The calculations used AM05 in SIESTA 5.4.2 and cover 6 films that contain zinc. For each, the table gives the band gap and electron affinity. Before these calculations, the structures were relaxed with PBE, which is a different method.

```
crystal,crystal structure,film,band gap (eV),electron affinity (eV)
ZnSiO3(100),C2/m,5.9 Å,3.18,4.06
CdZnS2(11-20),P3m1,4.0 Å,2.99,3.32
MgZnO2(100),C2/m,19.3 Å,2.27,2.63
Zn4HgTeSe4(100),Imm2,4.2 Å,2.04,3.49
ZnSe(110),zinc blende,10.1 Å,1.94,3.83
ZnCd2Te3(11-20),P3m1,9.1 Å,1.63,3.67
```

The largest electron affinity in the table belongs to ZnSiO3(100), at 4.06 eV, and the smallest electron affinity to MgZnO2(100), at 2.63 eV. We find no clear link between the electron affinity and the band gap in this set.